## Calculated values of electron affinity and band gap for films that contain zinc

Using r2SCAN in GPAW, we calculated the electron affinity and band gap of 9 films that contain zinc, which the table below summarizes.

\begin{tabular}{lrrrr}
\hline
crystal & crystal structure & film & electron affinity (eV) & band gap (eV) \\
\hline
ZnSnAsP(010) & Cc & 8.1 Å & 4.4 & 0.8 \\
ZnCdO2(11-20) & P3m1 & 8.4 Å & 4.7 & 1.0 \\
HgZnTe2(11-20) & R3m & 6.7 Å & 3.9 & 1.4 \\
ZnSe(110) & zinc blende & 11.9 Å & 3.7 & 2.3 \\
ZnTe(110) & zinc blende & 8.7 Å & 3.1 & 2.3 \\
Zn2BeSe2S(11-20) & P3m1 & 5.7 Å & 3.6 & 2.6 \\
Zn3Se2S(100) & Cmc2\_1 & 11.7 Å & 3.5 & 2.6 \\
MgZnSeS(11-20) & P3m1 & 10.0 Å & 3.2 & 3.1 \\
Mg5ZnO6(100) & C2/m & 6.3 Å & 1.6 & 3.7 \\
\hline
\end{tabular}

Where the electron affinity is larger, the band gap is usually smaller. The trend does not hold for Zn2BeSe2S(11-20) and ZnTe(110). Although the electron affinity of Zn2BeSe2S(11-20) is larger (3.6 eV compared with 3.1 eV), its band gap is larger, at 2.6 eV against 2.3 eV. ZnCdO2(11-20) has the largest electron affinity in the table, and Mg5ZnO6(100) has the smallest electron affinity.